The table below lists the maximum atomic spin moment and surface energy of 18 films with (110) faces. All values were calculated with PBEsol in GPAW.

```
crystal,crystal structure,film,max. spin moment of an atom (μB),surface energy (J/m²)
FeCo2Si(110),Heusler,7.8 Å,2.87,2.2
AlFeCoNi(110),P4mm,8.1 Å,2.82,2.0
CoPt(110),P4/mmm,9.4 Å,1.99,2.6
VAlFeCo(110),F-43m,6.0 Å,0.73,2.6
Fe3Pd(110),Fm-3m,6.2 Å,2.92,2.2
Al2CoRu(110),P4/mmm,4.1 Å,0.98,2.6
TiCo(110),CsCl type,10.4 Å,0.10,2.0
MnRh(110),CsCl type,16.9 Å,3.62,2.3
Ti2ZnAg(110),P4/mmm,4.0 Å,0.69,1.7
MnTe(110),rock salt,9.9 Å,3.98,0.6
FeNi2(110),Pmmm,8.1 Å,2.80,2.4
CoGe(110),CsCl type,8.2 Å,0.33,0.8
FeRh(110),CsCl type,10.5 Å,3.15,2.2
LiTiFePt(110),F-43m,8.3 Å,2.50,1.8
MnNiSb(110),half-Heusler,6.2 Å,3.65,1.5
Mn2AlAu(110),Pmmm,6.7 Å,3.36,1.5
Mn2AuIr(110),P4/mmm,4.0 Å,3.78,2.0
Mn2FeNi(110),P4/mmm,4.0 Å,3.52,2.6
```

In this table, the surface energy and the maximum atomic spin moment show no clear relation.